**Computed band gap and volume per atom for a set of crystals that contain potassium**

Listed here are 16 crystals that contain potassium together with their band gap and volume per atom, as calculated in the unnamed plane-wave code at the r2SCAN level. The mean atomic mass column is derived from the formula, not from the calculations.

\begin{tabular}{lrrrr}
\hline
crystal & structure & band gap (eV) & volume per atom (Å³) & mean atomic mass (u) \\
\hline
KH3F4 & R-3c & 8.6 & 11.32 & 15 \\
KZnF3 & P4/mmm & 4.5 & 13.29 & 32 \\
KSrZrSbO6 & F-43m & 4.2 & 13.35 & 44 \\
KCdCO3F & P-6m2 & 2.7 & 13.91 & 33 \\
KNaF2 & R-3m & 7.0 & 15.23 & 25 \\
KZnPF & P4/nmm & 0.0 & 22.10 & 39 \\
KF & zinc blende & 5.8 & 25.32 & 29 \\
KCl & CsCl type & 5.8 & 26.80 & 37 \\
KBr3 & Cu3Au type & 0.0 & 29.71 & 70 \\
KBr & CsCl type & 4.8 & 31.43 & 60 \\
KCl & I4/mmm & 5.7 & 31.44 & 37 \\
KCl & P6/mmm & 4.2 & 33.97 & 37 \\
K2Br3 & P-3m1 & 0.0 & 36.28 & 64 \\
KSrBr3 & cubic perovskite & 4.4 & 41.88 & 73 \\
K2Br & antifluorite & 0.0 & 45.75 & 53 \\
KBr & zinc blende & 4.8 & 50.17 & 60 \\
\hline
\end{tabular}

As a rule, though not always, a higher mean atomic mass comes with a larger volume per atom. KSrZrSbO6 and KF run against this trend. The mean atomic mass of KSrZrSbO6 is higher (44 u versus 29 u), while its volume per atom is smaller (13.35 Å³ versus 25.32 Å³). KBr3 and K2Br also run against the trend: KBr3 has the higher mean atomic mass (70 u against 53 u), yet its volume per atom of 29.71 Å³ is smaller than that of K2Br (45.75 Å³). The volume per atom ranges from 11.32 Å³ for KH3F4 to 50.17 Å³ for KBr (zinc blende).